Overview of density, formation energy and mean nearest-neighbour distance in crystals that contain thallium

Below are the density, formation energy and mean nearest-neighbour distance of 11 crystals that contain thallium. Every value was computed with PBE using VASP 6.6.1.

| crystal | density (g/cm³) | formation energy (eV/atom) | mean nearest-neighbour distance (Å) |
|---|---|---|---|
| Ba2TlReO6 (Fm-3m) | 7.14 | -1.9250 | 2.2180 |
| TiTlAsSe5 (P-1) | 4.85 | -0.5012 | 2.4912 |
| GaTlCu2S4 (I-4) | 5.22 | -0.3887 | 2.3562 |
| InTlTe2 (I4/mcm) | 6.87 | -0.3668 | 3.0602 |
| Tl3SbS4 (I-43m) | 5.84 | -0.2761 | 2.6945 |
| In3TlAs3P (Amm2) | 5.69 | -0.1364 | 2.6523 |
| MgTl2As2 (R-3m) | 6.95 | -0.0837 | 2.8523 |
| Ga2TlSb3 (I-4m2) | 5.98 | -0.0436 | 2.7442 |
| GaTlBi2 (P3m1) | 7.55 | 0.1501 | 2.8607 |
| TlSn3N (Pm-3m) | 8.07 | 0.4613 | 2.6567 |
| MgTl2C2 (P-3m1) | 8.67 | 1.2617 | 2.3903 |

On the whole, crystals with a higher formation energy also have a higher density, though the trend is not strict. One exception is In3TlAs3P against Ba2TlReO6: In3TlAs3P has the higher formation energy (-0.1364 eV/atom against -1.9250 eV/atom), yet its density is lower, at 5.69 g/cm³ compared with 7.14 g/cm³. MgTl2C2 has the highest formation energy in the table, at 1.2617 eV/atom, while Ba2TlReO6 has the lowest formation energy, at -1.9250 eV/atom.